Calculated density of states near the Fermi level and mean nearest-neighbour distance, films that contain tin

This data set holds 16 films that contain tin with their density of states near the Fermi level and mean nearest-neighbour distance, all calculated with PBE using the unnamed code.

```
crystal             crystal structure                     film  DOS within 0.2 eV of the Fermi level (states/eV per atom)  mean nearest-neighbour distance (Å)
La2Sn(10-10)                 P6_3/mmc                    4.9 Å                                                       1.69                                 3.26
InSn(010)                        Cmme                    4.6 Å                                                       0.76                                 3.16
PtSn3Te8(10-10)                 P-3m1                   11.1 Å                                                       0.62                                 2.87
LaGeSn(100)                     I-4m2                    4.3 Å                                                       0.65                                 2.85
CdSnTe3(11-20)                    R3m                    6.6 Å                                                       0.50                                 2.81
CuAuSn8(010)                     C222                   12.2 Å                                                       0.51                                 2.79
Au3PdSn2(10-10)                     –  12 Å, Pd at the surface                                                       0.44                                 2.76
GaAg2Sn(11-20)                  P-6m2                    4.8 Å                                                       0.44                                 2.75
ZnNiSn8(100)                     C222                   12.9 Å                                                       0.51                                 2.68
Ni3CuSn2(11-20)                 P-6m2                    8.6 Å                                                       0.61                                 2.53
WSiSn(0001)                         –   9 Å, Sn at the surface                                                       0.73                                 2.52
Si3Ge4Sn2C(010)                  Imm2                    7.9 Å                                                       0.36                                 2.34
SnGeSiC(11-20)                    R3m                    5.7 Å                                                       0.48                                 2.06
Si3Ge2Sn2C3(11-20)                R3m                    5.4 Å                                                       0.47                                 1.99
PtSi2SnC2(010)                   Imm2                    8.1 Å                                                       0.20                                 1.98
Si3SnC2(11-20)                   P3m1                    3.5 Å                                                       0.41                                 1.92
```

At the two ends of the range of mean nearest-neighbour distance stood La2Sn(10-10) with 3.26 Å and Si3SnC2(11-20) with 1.92 Å. A higher density of states near the Fermi level tended to go with a larger mean nearest-neighbour distance in this table. Not every pair followed it. WSiSn(0001) had a higher density of states near the Fermi level than CdSnTe3(11-20) (0.73 states/eV per atom against 0.50 states/eV per atom), but a mean nearest-neighbour distance of 2.52 Å, which was smaller than the 2.81 Å of CdSnTe3(11-20).